**Maximum atomic spin moment and surface energy for a set of films that contain oxygen**

Listed here are 11 films that contain oxygen together with their maximum atomic spin moment and surface energy, each obtained from a PBEsol calculation in VASP 6.6.1.

```
crystal          crystal structure    film  max. spin moment of an atom (μB)  surface energy (J/m²)
TiTaO4(110)                 I4_1md   4.7 Å                               0.6                   1.18
CeBiS2O(100)                P4/nmm   4.0 Å                               0.6                   0.45
Ce2O3(0001)                  P-3m1   5.9 Å                               0.9                   0.81
MgVO3(110)                    Cmcm   9.3 Å                               1.0                   1.20
Co3PdPt2O6(010)               C2/m   4.2 Å                               1.5                   1.81
Sr2CrO4(001)                I4/mmm   6.3 Å                               1.7                   0.65
CoAs2O6(10-11)               P-31m   9.1 Å                               2.6                   0.91
VMnO4(100)                    Cmmm   9.4 Å                               2.9                   0.87
Li2MnO2F(010)                   Cc   4.4 Å                               3.5                   1.25
MgFeO2(11-20)                 R-3m   5.9 Å                               3.5                   1.72
MnO(001)                 rock salt  13.0 Å                               4.3                   0.66
```

For the crystals listed, the surface energy and the maximum atomic spin moment appear to be unrelated in any clear way. Among the 3 crystals that contain manganese, the maximum atomic spin moment averages 3.6 μB, while the others average 1.6 μB.